The table below lists the static permittivity, electronic permittivity and formation energy of 13 crystals of space group Pnnm, which I calculated with PBEsol in VASP.

| crystal | static relative permittivity | electronic relative permittivity | formation energy (eV/atom) |
|---|---|---|---|
| CN | 6.7 | 5.29 | 0.179 |
| AlH3 | 9.7 | 4.25 | -0.016 |
| GaSe | 12.7 | 8.79 | -0.460 |
| InS | 18.5 | 10.40 | -0.533 |
| AlS | 9.0 | 6.08 | -0.812 |
| SiN | 8.5 | 5.35 | -0.973 |
| CdCl2 | 11.8 | 3.88 | -1.094 |
| AlGaCu2O4 | 9.9 | 5.77 | -1.774 |
| CaI2 | 7.8 | 3.98 | -1.792 |
| CaBr2 | 7.5 | 3.32 | -2.179 |
| CaCl2 | 7.1 | 2.85 | -2.444 |
| SrCl2 | 7.4 | 2.66 | -2.497 |
| CaF2 | 6.7 | 2.12 | -3.901 |

If we sort the table by formation energy, CaF2 comes at one end with -3.901 eV/atom and CN at the other with 0.179 eV/atom. If I compare two crystals from the table, the one with the higher electronic permittivity more often than not has the higher formation energy. Compare InS and CN. The electronic permittivity is 10.40 for InS and 5.29 for CN, the formation energy -0.533 eV/atom and 0.179 eV/atom. Here the crystal with the higher electronic permittivity has the lower formation energy, contrary to the trend. AlS and AlH3 break the tendency too. I get a higher electronic permittivity for AlS (6.08, compared with 4.25 for AlH3), but the formation energy of AlS is lower, at -0.812 eV/atom compared with -0.016 eV/atom. If I average the formation energy over the 4 crystals that contain calcium, I get -2.579 eV/atom. For the rest the mean is -0.887 eV/atom.